This table collects the minimum direct gap and density of 6 crystals of three elements. The values come from PBEsol calculations carried out in GPAW.

```json
[
  {"crystal": "Ga2PN (P-4m2)", "minimum direct gap (eV)": 0.45, "density (g/cm³)": 4.839},
  {"crystal": "AgPO3 (R3m)", "minimum direct gap (eV)": 1.34, "density (g/cm³)": 4.531},
  {"crystal": "K3SiH7 (P4/mbm)", "minimum direct gap (eV)": 2.92, "density (g/cm³)": 1.709},
  {"crystal": "AlAgS2 (I-42d)", "minimum direct gap (eV)": 1.79, "density (g/cm³)": 3.983},
  {"crystal": "Cd3Br4F2 (I4/mmm)", "minimum direct gap (eV)": 1.74, "density (g/cm³)": 4.348},
  {"crystal": "CsCaBr3 (cubic perovskite)", "minimum direct gap (eV)": 4.64, "density (g/cm³)": 3.803}
]
```

The density and the minimum direct gap broadly move in opposite directions across the table. An exception is CsCaBr3. With a higher density than K3SiH7 (3.803 g/cm³ and 1.709 g/cm³), it has the larger minimum direct gap (4.64 eV and 2.92 eV). The density ranges from 1.709 g/cm³ for K3SiH7 to 4.839 g/cm³ for Ga2PN.